### Crystals with the rock-salt structure: Fermi velocity and density of states near the Fermi level

For 6 crystals with the rock-salt structure, the table lists Fermi velocity and density of states near the Fermi level as calculated at the LDA level in FLEUR. The geometries come from a prior relaxation with PBEsol. The mean atomic mass column comes from the formula alone, not from the calculations.

```
crystal	mean Fermi velocity (×10⁵ m/s)	DOS within 0.2 eV of the Fermi level (states/eV per atom)	mean atomic mass (u)
ScBi	6.351	0.200	126.97
YS	9.169	0.434	60.48
LaS	7.100	0.556	85.48
LaSe	6.704	0.608	108.94
ZrS	8.204	0.629	61.64
NiS	7.075	0.657	45.38
```

The Fermi velocity is highest for YS and lowest for ScBi. As a rule, a higher mean atomic mass goes with a lower Fermi velocity here, with some exceptions. ZrS goes against this. Its mean atomic mass is higher than that of NiS (61.64 u against 45.38 u), yet its Fermi velocity is higher (8.204 ×10⁵ m/s against 7.075 ×10⁵ m/s).